Elastic constant C11, transverse speed of sound, Young's modulus and elastic constant C13 across a set of crystals of space group P-3m1

The table lists elastic constant C11, transverse speed of sound, Young's modulus and elastic constant C13 for 6 crystals of space group P-3m1. All values were calculated with PET-OMat-S+D3(BJ) in UPET 0.3.1.

| crystal | C11 (GPa) | transverse speed of sound (km/s) | Young's modulus (GPa) | C13 (GPa) |
|---|---|---|---|---|
| YSc2N3 | 372 | 5.358 | 342 | 88.72 |
| Mg3P2 | 124 | 3.741 | 86 | 38.47 |
| Mg3As2 | 104 | 2.777 | 72 | 36.43 |
| Mg3Sb2 | 77 | 2.152 | 51 | 29.91 |
| Mg3Bi2 | 64 | 1.577 | 40 | 28.31 |
| K3LiCr2O8 | 61 | 2.294 | 40 | 10.84 |

The elastic constant C11 and the Young's modulus mostly rise together. Where the elastic constant C11 is higher, the Young's modulus is usually higher too.